### Results for crystals that contain phosphorus: density and volume per atom

The table below gives the density and volume per atom of 7 crystals that contain phosphorus, all calculated with PBEsol in Quantum ESPRESSO.

\begin{tabular}{lrr}
\hline
crystal & density (g/cm³) & volume per atom (Å³) \\
\hline
BPO4 (P1) & 2.910 & 10.1 \\
ZrMoP2 (P-6m2) & 6.510 & 15.9 \\
ScAl2P3 (P-6m2) & 3.183 & 16.7 \\
Cu3PS4 (Pm) & 4.283 & 17.0 \\
Na3P (I4/mmm) & 1.992 & 20.8 \\
Al2GaInSb2P2 (Cm) & 4.433 & 25.5 \\
GaInSbP (R3m) & 5.205 & 26.9 \\
\hline
\end{tabular}

The volume per atom is largest for GaInSbP, at 26.9 Å³, and smallest for BPO4, at 10.1 Å³. The volume per atom and the density seem to vary quite independently of each other in these crystals. Density is the mean atomic mass divided by the volume per atom. With the mass in u and the volume in Å³, multiplying by 1.6605 gives g/cm³.